Here we look at 13 crystals that contain bromine. Their elastic constant C33, Debye temperature and formation energy were calculated in MACE with MACE-MPA-0, and the table below shows the results.

\begin{tabular}{lrrr}
\hline
crystal & C33 (GPa) & elastic Debye temperature (K) & formation energy (eV/atom) \\
\hline
Rb3I2Br (P-3m1) & 15.3 & 110.44 & -1.720 \\
ThPbBr6 (P-31c) & 25.8 & 118.43 & -1.617 \\
CsIBr2 (R-3m) & 27.1 & 92.00 & -1.177 \\
Ag3I2Br (P-3m1) & 47.2 & 127.74 & -0.357 \\
Mg2SnPBr3 (P4/mmm) & 54.8 & 245.16 & -0.875 \\
CuAgIBr (R3m) & 55.6 & 134.60 & -0.389 \\
Na3BrCl2 (P-6m2) & 57.4 & 203.53 & -1.795 \\
KScPBr (R3m) & 62.7 & 275.57 & -1.333 \\
LaSc2S4Br (P4/mmm) & 76.8 & 245.07 & -1.901 \\
LiCrAsBr (P3m1) & 82.8 & 254.31 & -0.565 \\
CaCdAsBr (P-6m2) & 86.9 & 149.49 & -0.968 \\
Li6BrClO2 (P4/mmm) & 97.6 & 564.44 & -1.840 \\
Co2BrN (P3m1) & 106.0 & 287.32 & 0.100 \\
\hline
\end{tabular}

On the whole, the elastic constant C33 rises along with the Debye temperature: where the Debye temperature is higher, the elastic constant C33 is usually higher too. You can see an exception in Mg2SnPBr3 and CaCdAsBr: Mg2SnPBr3 has the higher Debye temperature of the two, 245.16 K compared with 149.49 K, and still its elastic constant C33 (54.8 GPa) is lower than that of CaCdAsBr (86.9 GPa). As for the Debye temperature, the two ends of the range are marked by Li6BrClO2 with 564.44 K and by CsIBr2 with 92.00 K. These results do not establish that every crystal listed can be made, and some of them exist only on paper.